## Summary of minimum direct gap and electron affinity in films with (110) faces

For 9 films with (110) faces, we calculated the minimum direct gap and electron affinity with r2SCAN, using VASP 6.6.1, and collect the results here.

| crystal | crystal structure | film | minimum direct gap (eV) | electron affinity (eV) |
|---|---|---|---|---|
| CdO(110) | zinc blende | 10.8 Å | 0.662 | 5.18 |
| InAs(110) | zinc blende | 17.2 Å | 0.716 | 4.36 |
| Al3SbAs2(110) | – | 12 Å, Sb at the surface | 1.234 | 4.23 |
| Si3Ge(110) | Pmma | 6.9 Å, H-capped | 2.166 | 3.48 |
| WSnO4(110) | I4_1md | 9.5 Å | 2.234 | 4.22 |
| HfSnO4(110) | I4_1md | 7.3 Å | 2.917 | 5.14 |
| ZrO2(110) | I4_1/amd | 4.2 Å | 3.248 | 2.27 |
| YPO4(110) | I4_1/amd | 9.7 Å | 5.446 | 2.24 |
| SrF2(110) | fluorite | 12.2 Å | 6.337 | 0.48 |

- On the whole, entries whose electron affinity is larger show a smaller minimum direct gap.
- Despite an electron affinity of 5.14 eV, larger than the 4.23 eV of Al3SbAs2(110), HfSnO4(110) has a minimum direct gap of 2.917 eV, which is larger than the 1.234 eV of Al3SbAs2(110).
- Of all entries, CdO(110) has the largest electron affinity, at 5.18 eV, and SrF2(110) the smallest, at 0.48 eV.